For 9 films with (10-10) faces, minimum direct gap and electron affinity were computed at the r2SCAN level using VASP 6.6.1 and are summarized in the table. The calculations used structures relaxed at the PBE level.

```
crystal	crystal structure	film	minimum direct gap (eV)	electron affinity (eV)
HfTa2O6(10-10)	P-3m1	6.3 Å	0.3	4.80
Sc2InN3(10-10)	P-3m1	8.5 Å	0.5	3.36
TiTl2As2S6(10-10)	P-3	17.2 Å	1.4	4.36
GaN(10-10)	wurtzite	11.2 Å	1.8	4.08
C(10-10)	P6_3/mmc	4.4 Å, H-capped	3.0	0.63
MgS(10-10)	P6_3mc	7.0 Å	3.4	3.60
MgTe(10-10)	wurtzite	4.0 Å	3.4	2.64
BN(10-10)	wurtzite	19.9 Å	5.2	2.29
Rb2SnF6(10-10)	P-3m1	10.7 Å	6.3	1.69
```

The data show a general trend of electron affinity falling with increasing minimum direct gap. GaN(10-10) deviates from this trend: its minimum direct gap (1.8 eV) exceeds that of Sc2InN3(10-10) (0.5 eV), yet its electron affinity (4.08 eV) is larger than that of Sc2InN3(10-10) (3.36 eV). The minimum direct gap of Rb2SnF6(10-10), 6.3 eV, is the maximum of the set. The minimum, 0.3 eV, belongs to HfTa2O6(10-10).